Crystals of space group P-31m that contain nitrogen: lattice parameter a and formation energy

We calculated the lattice parameter a and formation energy of 12 crystals of space group P-31m that contain nitrogen with PBE in VASP, and the results are listed below.

```
crystal      a (Å)  formation energy (eV/atom)
TiCr2Mo3N6  4.9040                      -0.649
Ti2CrMo3N6  4.9205                      -0.835
TiW5N6      4.9421                      -0.444
HfW5N6      4.9931                      -0.399
Ta5WN6      5.0363                      -0.821
Ta5MoN6     5.0434                      -0.862
HfTa5N6     5.1038                      -0.997
Ta6CN2      5.3476                      -0.822
Nb6CN2      5.3494                      -0.837
Sc6Ga2InN9  5.5352                      -1.203
Sc6GaIn2N9  5.5898                      -1.168
Hf4CS2N     5.8187                      -1.458
```

If you sort the crystals by formation energy, the lattice parameter a generally falls as you go, if not at every single step. HfW5N6 goes against this: its formation energy is higher than that of TiCr2Mo3N6 (-0.399 eV/atom against -0.649 eV/atom), yet its lattice parameter a is larger (4.9931 Å against 4.9040 Å). On average, the lattice parameter a is 4.9222 Å for the 3 crystals that contain titanium and 5.3130 Å for the rest.